# Point defects in crystals that contain phosphorus: calculated substitution energy and maximum gap near the Fermi level

The table lists the substitution energy and maximum gap near the Fermi level of 16 point defects in crystals that contain phosphorus, as calculated with r2SCAN in VASP 6.6.1.

```
crystal      crystal structure                      defect  substitution energy (eV)  max. gap near the Fermi level (eV)
GaP                zinc blende  Te-doped, cell of 54 atoms                      1.82                                1.84
Ga5As4P                     Cm  In-doped, cell of 30 atoms                      0.33                                1.08
Al6AsP5                     Cm  Ge-doped, cell of 36 atoms                      2.74                                1.45
ZnGaPS                     R3m  Se-doped, cell of 28 atoms                      0.30                                2.26
Al3As2P                  I-4m2  Be-doped, cell of 30 atoms                      1.65                                1.73
Mg2InPN4                Pmn2_1  Hg-doped, cell of 64 atoms                      3.41                                1.85
Al3Ga4As5P2                R3m  Si-doped, cell of 42 atoms                      1.81                                1.27
In2AsP                    P3m1  Fe-doped, cell of 36 atoms                      1.47                                0.22
Be2SiGeP4                  I-4   S-doped, cell of 32 atoms                      0.46                                0.96
Al4InAs2P3                Imm2  Zn-doped, cell of 30 atoms                      1.62                                1.66
AlGa3P4                  P-43m  Ni-doped, cell of 32 atoms                      1.88                                1.10
InP                zinc blende  Sb-doped, cell of 32 atoms                      2.43                                0.50
GaInAsP                    R3m  Si-doped, cell of 32 atoms                      1.53                                0.54
Na2Ge3P3                  C2/m  Ba-doped, cell of 32 atoms                     -0.33                                1.23
MgGeP2                   I-42d  Te-doped, cell of 32 atoms                      1.14                                1.29
CdGeP2                   I-42d  As-doped, cell of 32 atoms                      0.06                                1.16
```

The highest substitution energy in the table is found for Hg-doped Mg2InPN4 (3.41 eV), the lowest for Ba-doped Na2Ge3P3 (-0.33 eV). No consistent trend of the substitution energy with the maximum gap near the Fermi level could be identified in the table. For In-doped Ga5As4P and Ni-doped AlGa3P4, the maximum gaps near the Fermi level of 1.08 eV and 1.10 eV are close, whereas the substitution energies, 0.33 eV and 1.88 eV, are not.